The table below gives the shear modulus, Poisson's ratio and band gap of 11 crystals that contain oxygen, all calculated with PBEsol in the unnamed code.

| crystal | shear modulus (GPa) | Poisson's ratio | band gap (eV) |
|---|---|---|---|
| CsRbO2 (Imm2) | 5.3 | 0.4052 | 1.73 |
| Cs2CuAuO2 (C2/m) | 6.2 | 0.3580 | 1.17 |
| CaRu2O6 (P-31m) | 43.2 | 0.3173 | 0.00 |
| Y3ScO (Pm-3m) | 30.5 | 0.3144 | 0.00 |
| GaInO3 (R3c) | 75.6 | 0.3123 | 1.70 |
| HfGeO4 (Cmmm) | 114.2 | 0.2827 | 1.57 |
| Ac4Br3ClO4 (I4mm) | 32.7 | 0.2784 | 4.03 |
| VAlO3 (cubic perovskite) | 112.8 | 0.2705 | 0.00 |
| WO3 (P4/nmm) | 97.5 | 0.2647 | 0.57 |
| RbKW2O6 (Fm-3m) | 134.3 | 0.2455 | 0.00 |
| Sr3VO4 (Pm-3m) | 66.0 | 0.2448 | 1.03 |

On the whole, crystals with a higher shear modulus have a lower Poisson's ratio, though not without exceptions. The trend breaks down for HfGeO4 and Sr3VO4. Although HfGeO4 has the higher shear modulus of the two (114.2 GPa and 66.0 GPa), its Poisson's ratio is higher than that of Sr3VO4 (0.2827 and 0.2448). Of all the crystals here, RbKW2O6 has the highest shear modulus (134.3 GPa) and CsRbO2 the lowest (5.3 GPa).

Calculations of this kind can't tell us whether all of these crystals can actually be made, and some of them exist only on paper.